Using r2SCAN+D3(BJ) within the unnamed code, we calculated the change in volume per atom and maximum gap near the Fermi level of 8 silicon-doped crystals. The results are collected in the table.

| crystal | crystal structure | defect | change in volume (%) | max. gap near the Fermi level (eV) |
|---|---|---|---|---|
| Ga3InTe2Se2 | P3m1 | Si-doped, cell of 32 atoms | -1.3 | 0.63 |
| GeS2 | P4_2/nmc | Si-doped, cell of 24 atoms | -0.7 | 1.56 |
| Sb2TeSe2 | R3m | Si-doped, cell of 35 atoms | -1.2 | 0.45 |
| AlGa3P4 | P-4m2 | Si-doped, cell of 32 atoms | 0.5 | 1.46 |
| Ta2O5 | Cmmm | Si-doped, cell of 28 atoms | 2.7 | 1.98 |
| As2S3 | C2/m | Si-doped, cell of 30 atoms | -0.7 | 0.79 |
| Ga4Te3S | Cm | Si-doped, cell of 32 atoms | -0.4 | 0.92 |
| GaB5As6 | Cm | Si-doped, cell of 36 atoms | -0.7 | 0.48 |

Among the crystals considered, Si-doped Ta2O5 has the largest change in volume per atom (2.7 %), while Si-doped Ga3InTe2Se2 has the smallest (-1.3 %). A larger maximum gap near the Fermi level is, for the most part, accompanied by a larger change in volume per atom. This tendency is not without exceptions. Although Si-doped GeS2 has the larger maximum gap near the Fermi level (1.56 eV against 0.92 eV for Si-doped Ga4Te3S), its change in volume per atom of -0.7 % is smaller than that of Si-doped Ga4Te3S, -0.4 %.